The table below lists the volume per atom, density and density of states near the Fermi level of 9 crystals of four elements, all calculated with PBEsol in Quantum ESPRESSO.

| crystal | volume per atom (Å³) | density (g/cm³) | DOS within 0.2 eV of the Fermi level (states/eV per atom) |
|---|---|---|---|
| Sr2InTlHg4 (R-3m) | 26.01 | 10.350 | 0.48 |
| ZnHg2TeSe2 (Immm) | 22.74 | 9.155 | 0.46 |
| ZnGeSn2N4 (I-4) | 14.01 | 6.391 | 0.16 |
| Cs2AlAgH6 (Fm-3m) | 14.00 | 4.824 | 0.04 |
| Fe2CoPt2Ir3 (Pmm2) | 13.28 | 17.774 | 1.01 |
| TaCoNiRu (F-43m) | 13.12 | 12.644 | 1.02 |
| TaVMoC2 (R3m) | 11.22 | 10.412 | 0.62 |
| HfTiNb2C4 (C2/m) | 11.04 | 8.656 | 0.32 |
| ZrNb2MoN4 (P-6m2) | 10.55 | 8.440 | 0.38 |

If you plot the density of states near the Fermi level against the density, most points follow a rising trend, so a higher density usually means a higher density of states near the Fermi level. You can see an exception in Fe2CoPt2Ir3 and TaCoNiRu: Fe2CoPt2Ir3 has the higher density of the two, 17.774 g/cm³ compared with 12.644 g/cm³, and still its density of states near the Fermi level (1.01 states/eV per atom) is lower than that of TaCoNiRu (1.02 states/eV per atom).

The calculations cannot tell us whether each of these crystals can be made, and a few of them exist only on paper.